Computed density of states near the Fermi level and Fermi velocity in elemental crystals

For 8 elemental crystals, we collect here the density of states near the Fermi level and Fermi velocity as obtained from TPSS calculations carried out in Quantum ESPRESSO 7.5. Structural relaxation had been carried out beforehand with PBE, and these structures were used without change.

```
crystal  structure  DOS within 0.2 eV of the Fermi level (states/eV per atom)  mean Fermi velocity (×10⁵ m/s)
Ag             bcc                                                       0.29                            13.7
Cu             hcp                                                       0.33                             9.7
Zn             hcp                                                       0.20                            14.6
Cu             fcc                                                       0.30                            10.9
Ni             fcc                                                       1.63                             2.8
Pd             fcc                                                       2.19                             2.8
Ru             hcp                                                       0.84                             6.3
Au             hcp                                                       0.30                            13.0
```

The mean Fermi velocity is 5.5 ×10⁵ m/s among the 3 crystals that have the fcc structure and 11.5 ×10⁵ m/s among the remaining ones. Crystals with a higher density of states near the Fermi level tend to have a lower Fermi velocity.